### Crystals of three elements compared by shear modulus, elastic constant C13, maximum zone-centre phonon frequency without LO shift and bulk modulus

The table below lists the shear modulus, elastic constant C13, maximum zone-centre phonon frequency without LO shift and bulk modulus of 19 crystals of three elements. All values were calculated with EAM in LAMMPS.

```
crystal,shear modulus (GPa),C13 (GPa),"max. phonon at Γ, no LO shift (cm⁻¹)",bulk modulus (GPa)
Ti2Cu3Ag (P3m1),32.57,70,272,106
AlCuAu2 (I-4m2),36.39,117,242,131
Fe2CoNi (P3m1),41.83,68,291,138
Co3CuAg2 (P3m1),41.88,96,298,140
Co2CuAg (P-6m2),44.38,96,270,141
Fe2NiPd (P4/mmm),46.81,133,257,147
Fe2Co2Pd (R3m),49.02,91,281,149
Fe5Co2Pd3 (P4/mmm),47.77,159,284,167
FeCo2Ni4 (R-3m),68.29,90,310,167
Co9Ni2Pt (P4/mmm),61.59,160,309,180
CoNiPt (I4mm),56.44,175,273,193
Fe2Co3Pt3 (P4mm),53.92,186,284,195
Co3Ni3Pt2 (P-4m2),60.56,179,283,200
FeCoPt2 (R-3m),58.01,152,248,217
Co3PdPt2 (P4/mmm),66.06,194,251,218
Ta3WMo2 (P4/mmm),91.97,175,210,225
Fe2Pd3Pt3 (P4mm),70.43,200,224,231
MgPd2Pt5 (I4/mmm),54.26,210,384,235
TaW5Mo2 (I4/mmm),134.86,191,265,278
```

Crystals with a higher bulk modulus mostly have a higher elastic constant C13 as well, though this is a tendency and not a strict rule. The trend does not hold for FeCo2Ni4 and AlCuAu2. The bulk modulus is 167 GPa for FeCo2Ni4 and 131 GPa for AlCuAu2, while the elastic constant C13 is 90 GPa and 117 GPa respectively, so the elastic constant C13 of FeCo2Ni4 is lower.

Another exception is found for FeCoPt2 and CoNiPt. With 217 GPa, FeCoPt2 has a higher bulk modulus than CoNiPt with 193 GPa, while the elastic constant C13 of FeCoPt2 (152 GPa) is lower than that of CoNiPt (175 GPa). Averaged over the 3 crystals that contain silver, the elastic constant C13 is 87 GPa. For the remaining crystals the mean is 155 GPa. MgPd2Pt5 has the highest elastic constant C13 in the table (210 GPa), and Fe2CoNi the lowest (68 GPa).